## Crystals of space group F-43m and their calculated densities of states near the Fermi level

The densities of states near the Fermi level given here for 15 crystals of space group F-43m were obtained by calculation, with PBE as the method and CP2K 2026.2 as the code. The geometries entering the workflow had already been relaxed using PBEsol, not the method of the property calculations. No calculation is needed for the mean atomic mass, since it follows from the formula alone.

```
crystal     mean atomic mass (u)  DOS within 0.2 eV of the Fermi level (states/eV per atom)
ScZrPt4                      153                                                      0.689
CaZrPt4                      152                                                      0.533
SrScIr4                      150                                                      0.883
ScTiIr4                      144                                                      0.811
MgAgHgSn                     113                                                      0.475
MnInNiPt                     106                                                      0.590
InCu2Ag                       87                                                      0.266
NbCo4W                        85                                                      1.613
LiInAgPd                      84                                                      0.326
GaCu2Ag                       76                                                      0.267
Li2GaPt                       70                                                      0.337
Li2GaIr                       69                                                      0.286
AlCu2Ag                       65                                                      0.264
BaZrNbPbO6                    62                                                      0.297
KLaTiNbO6                     41                                                      0.197
```

Of the crystals in the table, NbCo4W has the highest density of states near the Fermi level, at 1.613 states/eV per atom, and KLaTiNbO6 the lowest density of states near the Fermi level, at 0.197 states/eV per atom. For most pairs of crystals in the table, the one whose mean atomic mass is higher also has the higher density of states near the Fermi level. The tendency does not hold for CaZrPt4 and NbCo4W. Here the crystal with the higher mean atomic mass is CaZrPt4 (152 u against 85 u), but the density of states near the Fermi level of CaZrPt4 (0.533 states/eV per atom) is lower than that of NbCo4W (1.613 states/eV per atom). Likewise, InCu2Ag has a higher mean atomic mass than Li2GaPt (87 u against 70 u), and still the density of states near the Fermi level of InCu2Ag is lower, with 0.266 states/eV per atom compared with 0.337 states/eV per atom. If the crystals that contain scandium are taken separately, their 3 values of density of states near the Fermi level average 0.794 states/eV per atom, whereas the others average 0.454 states/eV per atom. With one element stepping down its group through AlCu2Ag 0.264 states/eV per atom, GaCu2Ag 0.267 states/eV per atom, InCu2Ag 0.266 states/eV per atom, the density of states near the Fermi level follows no single direction. Although the mean atomic mass of NbCo4W (85 u) is close to that of LiInAgPd (84 u), their density of states near the Fermi level differs clearly, at 1.613 states/eV per atom against 0.326 states/eV per atom.